### Density and mean nearest-neighbour distance for crystals that contain sulfur

The calculations covered 9 crystals that contain sulfur. They were done in UPET 0.3.1 with PET-OMat-S. The table records the density and mean nearest-neighbour distance for each.

\begin{tabular}{lrrr}
\hline
crystal & structure & density (g/cm³) & mean nearest-neighbour distance (Å) \\
\hline
ZrTiS4 & P2\_1/m & 3.860 & 2.49 \\
Ga2S3 & I4\_1md & 3.085 & 2.27 \\
CaMgCdS3 & P-62m & 3.268 & 2.59 \\
ScInS3 & Cm & 3.757 & 2.53 \\
Ga2GeS4 & I-4m2 & 4.095 & 2.37 \\
Ba4NbSbS8 & C2/m & 4.255 & 2.69 \\
CaMo6S8 & R-3 & 5.156 & 2.44 \\
Rb2LiVS4 & Fddd & 2.536 & 2.52 \\
ZnCr2S4 & spinel & 3.911 & 2.37 \\
\hline
\end{tabular}

Knowing the mean nearest-neighbour distance did not help to predict the density here. The two were not clearly related. ScInS3 and Rb2LiVS4 had nearly the same mean nearest-neighbour distance, 2.53 Å and 2.52 Å. Their density differed clearly: 3.757 g/cm³ against 2.536 g/cm³. The mean nearest-neighbour distance was largest for Ba4NbSbS8 (2.69 Å) and smallest for Ga2S3 (2.27 Å).